Computed work function and density of states near the Fermi level of single layers that contain sulfur

This table gives the work function and density of states near the Fermi level of 9 single layers that contain sulfur. The values come from PBE calculations run in CP2K. The structures used here come from an earlier relaxation with PBEsol.

| crystal | work function (eV) | DOS within 0.2 eV of the Fermi level (states/eV per atom) |
|---|---|---|
| Ta2AgS4 | 5.683 | 0.32 |
| NaTa2S4 | 5.748 | 0.34 |
| LiTa2S4 | 5.790 | 0.34 |
| Nb3SnS8 | 5.591 | 0.48 |
| ReMoS4 | 4.457 | 0.49 |
| Ta2NiS4 | 5.664 | 0.53 |
| Pt2WS6 | 4.931 | 0.62 |
| PtMoS4 | 5.148 | 0.73 |
| Re2WS6 | 4.084 | 0.82 |

The density of states near the Fermi level ranges from 0.32 states/eV per atom for Ta2AgS4 to 0.82 states/eV per atom for Re2WS6. Crystals with a larger work function mostly have a lower density of states near the Fermi level. This is a tendency, and exceptions occur. Against the trend, the density of states near the Fermi level of PtMoS4 is higher than that of ReMoS4, at 0.73 states/eV per atom against 0.49 states/eV per atom. This holds although the work function of PtMoS4 is larger, at 5.148 eV against 4.457 eV. A mean density of states near the Fermi level of 0.38 states/eV per atom holds for the 4 crystals that contain tantalum. The remaining crystals give a mean of 0.63 states/eV per atom. Ta2AgS4 and Ta2NiS4 agree closely in work function, with 5.683 eV and 5.664 eV. They differ clearly in density of states near the Fermi level, with 0.32 states/eV per atom and 0.53 states/eV per atom.